The table below lists the band gap and mean nearest-neighbour distance of 9 crystals of space group C2/m. I calculate all values with r2SCAN in VASP.

| crystal | band gap (eV) | mean nearest-neighbour distance (Å) |
|---|---|---|
| TiW2SnS8 | 0.000 | 2.427 |
| Si2GeSnO8 | 3.449 | 1.819 |
| ZrTi2Mo2N5 | 0.000 | 2.079 |
| AlGaSe3 | 0.791 | 2.433 |
| YAl3O6 | 5.326 | 1.830 |
| MoPb2O5 | 3.066 | 1.975 |
| Na5ReO6 | 2.591 | 2.069 |
| Co3PdPt2O6 | 0.000 | 1.922 |
| AlGa | 0.000 | 2.799 |

I see a tendency for the band gap to be smaller in crystals whose mean nearest-neighbour distance is larger. Against this tendency, AlGaSe3 has a larger mean nearest-neighbour distance than Co3PdPt2O6 (2.433 Å against 1.922 Å) and yet a larger band gap (0.791 eV against 0.000 eV). ZrTi2Mo2N5 has a band gap of 0.000 eV and Na5ReO6 one of 2.591 eV, although their mean nearest-neighbour distance is almost the same (2.079 Å and 2.069 Å). Of the crystals in the table, 5 contain oxygen. Their mean band gap is 2.886 eV, against 0.198 eV for the others.

Calculations of this kind cannot show that all of these crystals can be made. Some of them exist only on paper.